Computed density, mean nearest-neighbour distance and formation energy of crystals that contain hafnium

The values below were calculated, not measured. They cover density, mean nearest-neighbour distance and formation energy for 6 crystals that contain hafnium and were obtained with SevenNet-l3i5 in SevenNet 0.13.0. Some of the crystals considered exist only on paper, and calculations of this kind do not show which of them can be made.

| crystal | density (g/cm³) | mean nearest-neighbour distance (Å) | formation energy (eV/atom) |
|---|---|---|---|
| HfTiW4 (F-43m) | 14.774 | 2.83 | -0.1053 |
| Hf2CN (Pm) | 13.087 | 2.27 | -1.4611 |
| HfVNiPt5Si8 (Pm) | 10.241 | 2.43 | -0.6222 |
| CsHf2InO6 (P4/mmm) | 8.116 | 2.22 | -2.4284 |
| Hf2TiSiO8 (Imm2) | 7.067 | 1.89 | -3.0935 |
| Sr2HfNbO6 (P4/mmm) | 6.455 | 2.22 | -3.0247 |

Where the density was higher, the formation energy was mostly higher too. Against this tendency, Hf2CN had a higher density than HfVNiPt5Si8 (13.087 g/cm³ and 10.241 g/cm³) but a lower formation energy (-1.4611 eV/atom and -0.6222 eV/atom). The highest density was found for HfTiW4, at 14.774 g/cm³. The lowest density was that of Sr2HfNbO6, at 6.455 g/cm³.